### Data set: change in volume per atom and distance to the site's neighbours of point defects in crystals that contain selenium

This data set contains 18 point defects in crystals that contain selenium. For each, VASP 6.6.1 with PBE+D3(BJ) provides the calculated change in volume per atom and distance to the site's neighbours.

```
crystal    crystal structure                                                              defect  change in volume (%)  mean distance to neighbours (Å)
ZrHfSe4               P2_1/m                                                             6.25% P                -1.841                            2.538
GaInSe2                  R3m                                           P-doped, cell of 28 atoms                -1.649                            2.498
NbMoSe2S2               P3m1                                          Cl-doped, cell of 24 atoms                -1.531                            2.474
ZrTiTe3Se                 Pm                                                            8.33% Sb                -1.038                            2.875
Bi4Se3                  R-3m                                          Sb-doped, cell of 28 atoms                -0.592                            2.935
BiSe                   P-3m1                                                             4.17% S                -0.580                            3.020
ZrSe2              CdI2 type                                                            5.56% Sb                -0.561                            2.917
Sb2Te2Se                C2/m                                          Cl-doped, cell of 30 atoms                -0.257                            3.156
W3MoSe8                 Pmm2                                                            6.25% Br                -0.227                            2.620
TaNbSe2S2               P3m1                                                              25% As                -0.202                            2.728
TaWMo2Se8               P3m1                                          Br-doped, cell of 36 atoms                 0.094                            2.638
ZrHfSeS3                P3m1                                          Sb-doped, cell of 36 atoms                 0.380                            2.934
W4Se5S3                 P3m1                                          Ta-doped, cell of 36 atoms                 0.407                            2.557
TaMoSe2S2              P-6m2  Sb-doped, −3% biaxial strain in the (0001) plane, cell of 24 atoms                 0.462                            2.747
HfSn2SeS5               P3m1                                          Br-doped, cell of 36 atoms                 0.679                            2.860
PtSe2              CdI2 type  Sb-doped, −2% biaxial strain in the (0001) plane, cell of 27 atoms                 0.777                            2.637
WMoSeS3                 P3m1                                                            16.7% Cl                 1.070                            2.582
InSe                   P-6m2                                          Bi-doped, cell of 32 atoms                 1.614                            2.876
```

The table's largest change in volume per atom belongs to Bi-doped InSe (1.614 %), its smallest to ZrHfSe4 with 6.25% P (-1.841 %). Across these crystals, the change in volume per atom and the distance to the site's neighbours do not relate in any obvious pattern.